## Minimum optical phonon frequency and band gap for a set of crystals that contain oxygen

The table lists 9 crystals that contain oxygen with their minimum optical phonon frequency and band gap. All values were calculated with PBE in VASP 6.6.1.

| crystal | structure | min. optical phonon at Γ (cm⁻¹) | band gap (eV) |
|---|---|---|---|
| AgAuO | P4/mmm | -29.7 | 0.0 |
| MgZn2HgO4 | P3m1 | 26.6 | 0.0 |
| SnSiO4 | Pnc2 | 135.5 | 2.1 |
| Ca2TiSiO6 | P4/mmm | -138.9 | 2.2 |
| Li2ScInO4 | I-4m2 | 120.6 | 2.8 |
| LuVO4 | I4_1/amd | 100.1 | 2.9 |
| BaHfAl2O6 | R32 | -233.8 | 3.1 |
| Zr3Hf2O10 | I4/mmm | 41.1 | 3.4 |
| RbClO4 | F-43m | -54.6 | 5.2 |

In this table, the band gap and the minimum optical phonon frequency show no clear relation. Band gaps calculated with PBE are usually smaller than measured ones. Look for negative numbers in the frequency column. Each one is an imaginary frequency. A structure with such a frequency is not stable in this form.